For 8 point defects in crystals that contain arsenic, the maximum atomic spin moment and maximum shift of a host atom were computed at the PBE level with the unnamed plane-wave code. The results are collected in the table.

```
crystal      crystal structure                                             defect  max. spin moment of an atom (μB)  max. shift of a host atom (Å)
GaIn4As5                  Imm2  As-on-In antisite (site 2 of 2), cell of 30 atoms                              0.01                            0.0
Ga4AsP3                   Amm2         Ga vacancy (next to 4 P), cell of 31 atoms                              0.10                            0.1
Al3As2P                   Imm2                        P vacancy, cell of 29 atoms                              0.08                            0.3
CuAsH2O4                Pna2_1          H vacancy (site 1 of 2), cell of 31 atoms                              0.26                            0.4
Ca3VAs2C                 P-6m2                        V vacancy, cell of 27 atoms                              0.94                            0.4
Ga2In2AsPN2                 Pm         In vacancy (site 1 of 4), cell of 23 atoms                              0.29                            0.4
MnCuAs                    Pnma                As-on-Cu antisite, cell of 24 atoms                              3.35                            0.8
GaInAsP                     Cm                   P interstitial, cell of 37 atoms                              0.15                            1.3
```

The largest maximum atomic spin moment in the table is found for the As-on-Cu antisite in MnCuAs (3.35 μB), the smallest for the As-on-In antisite in GaIn4As5 (0.01 μB). The maximum atomic spin moment is mostly larger where the maximum shift of a host atom is larger.

An exception is formed by the P interstitial in GaInAsP and the V vacancy in Ca3VAs2C: the maximum shift of a host atom of the P interstitial in GaInAsP (1.3 Å) is larger than that of the V vacancy in Ca3VAs2C (0.4 Å), yet its maximum atomic spin moment (0.15 μB) is smaller than that of the V vacancy in Ca3VAs2C (0.94 μB). The mean maximum atomic spin moment amounts to 0.14 μB among the 4 crystals that contain gallium and to 1.16 μB among the rest.